**A look at mean nearest-neighbour distance and density in crystals of two elements**

Here are 12 crystals of two elements, with their mean nearest-neighbour distance and density as calculated with PET-MAD-S 1.6+D3(BJ) using UPET 0.3.1. The column for mean atomic mass is the exception here: it is read off the formula, not computed.

| crystal | structure | mean nearest-neighbour distance (Å) | density (g/cm³) | mean atomic mass (u) |
|---|---|---|---|---|
| SiO2 | I4/mcm | 1.6562 | 2.711 | 20.0 |
| LiF | rock salt | 1.9856 | 2.748 | 13.0 |
| ZrCl4 | P2/c | 2.3952 | 2.828 | 46.6 |
| Al2O3 | Pbcn | 1.8549 | 4.102 | 20.4 |
| CaTe | rock salt | 3.1702 | 4.369 | 83.8 |
| SrSe | rock salt | 3.1163 | 4.570 | 83.3 |
| AuCl3 | P2_1/c | 2.2881 | 4.927 | 75.8 |
| ZnS | rock salt | 2.5151 | 5.085 | 48.7 |
| As2Se3 | C2/m | 2.4584 | 5.288 | 77.4 |
| SnF4 | C2/c | 2.0152 | 5.898 | 38.9 |
| SnC | R3m | 2.1776 | 6.817 | 65.4 |
| TaP | I4_1md | 2.5119 | 11.419 | 106.0 |

- As a rule, mean atomic mass and mean nearest-neighbour distance rise together in this table.
- The tendency has exceptions, among them AuCl3 and ZnS. Although the mean atomic mass of AuCl3 is higher, at 75.8 u against 48.7 u, its mean nearest-neighbour distance is smaller: 2.2881 Å against 2.5151 Å.
- Looking at mean nearest-neighbour distance alone, CaTe leads with 3.1702 Å, and SiO2 trails with 1.6562 Å.